Below are 8 crystals that contain oxygen. The band gap and maximum atomic spin moment shown for them are PBEsol results from CP2K 2026.2. The atoms were not relaxed in these runs. That step had been done before, with LDA. The mean atomic mass is the exception among the columns. It follows from the formula alone.

```json
[
  {"crystal": "HfTiMn2O6", "structure": "R3", "band gap (eV)": 0.82, "mean atomic mass (u)": 43.2, "max. spin moment of an atom (μB)": 4.493},
  {"crystal": "NaCrO2", "structure": "C2/m", "band gap (eV)": 1.69, "mean atomic mass (u)": 26.7, "max. spin moment of an atom (μB)": 2.933},
  {"crystal": "CrAuO2", "structure": "C2/m", "band gap (eV)": 0.53, "mean atomic mass (u)": 70.2, "max. spin moment of an atom (μB)": 2.885},
  {"crystal": "LiCrO2", "structure": "C2/m", "band gap (eV)": 1.42, "mean atomic mass (u)": 22.7, "max. spin moment of an atom (μB)": 2.834},
  {"crystal": "BaCaVO4", "structure": "I4mm", "band gap (eV)": 0.00, "mean atomic mass (u)": 41.8, "max. spin moment of an atom (μB)": 0.840},
  {"crystal": "BaVCdO4", "structure": "I4mm", "band gap (eV)": 0.00, "mean atomic mass (u)": 52.1, "max. spin moment of an atom (μB)": 0.840},
  {"crystal": "BaMgVO4", "structure": "I4mm", "band gap (eV)": 0.00, "mean atomic mass (u)": 39.5, "max. spin moment of an atom (μB)": 0.770},
  {"crystal": "CuSnO3", "structure": "R-3", "band gap (eV)": 0.00, "mean atomic mass (u)": 46.1, "max. spin moment of an atom (μB)": 0.622}
]
```

Put the maximum atomic spin moment next to the band gap. Where the maximum atomic spin moment is larger, the band gap is mostly larger as well. Compare HfTiMn2O6 with NaCrO2. The maximum atomic spin moment is 4.493 μB for HfTiMn2O6 and 2.933 μB for NaCrO2. The band gap is 0.82 eV for HfTiMn2O6 and 1.69 eV for NaCrO2. So here the trend breaks, since the band gap of HfTiMn2O6 is smaller. In the table, HfTiMn2O6 has the largest maximum atomic spin moment. That value is 4.493 μB. At the other end sits CuSnO3, with 0.622 μB. Compare NaCrO2 and CrAuO2. Their maximum atomic spin moment is nearly the same, 2.933 μB and 2.885 μB. Their band gap is clearly different, 1.69 eV and 0.53 eV. Look at the 3 crystals that contain vanadium. On average their maximum atomic spin moment is 0.817 μB. For the rest it is 2.753 μB.